For 14 crystals of space group R-3m, I calculated mean nearest-neighbour distances with SevenNet-l3i5 in SevenNet, and the table collects them. Mean atomic masses are taken from the formulas rather than calculated.

| crystal | mean nearest-neighbour distance (Å) | mean atomic mass (u) |
|---|---|---|
| Cd2TeSe | 2.94 | 107.8 |
| SrAg4Sb2 | 2.92 | 108.9 |
| PtW | 2.81 | 189.5 |
| Cs4NbAlBr12 | 2.80 | 89.5 |
| BaZrS2 | 2.79 | 73.2 |
| Pd3Bi2S2 | 2.52 | 114.5 |
| FeCo | 2.48 | 57.4 |
| KBiF4 | 2.40 | 54.0 |
| NaSbO2 | 2.40 | 44.2 |
| ScNbC2 | 2.26 | 40.5 |
| Nb5C2N3 | 2.21 | 53.1 |
| Mg4ZnO5 | 2.13 | 24.3 |
| VMoC2 | 2.12 | 42.7 |
| LiHF2 | 1.37 | 11.5 |

For LiHF2 the mean nearest-neighbour distance is 1.37 Å, the smallest in the set, whereas Cd2TeSe reaches 2.94 Å, the largest. By and large, the mean nearest-neighbour distance is larger for crystals whose mean atomic mass is higher. PtW goes against this: its mean atomic mass is higher than that of Cd2TeSe (189.5 u against 107.8 u), yet its mean nearest-neighbour distance is smaller, 2.81 Å against 2.94 Å.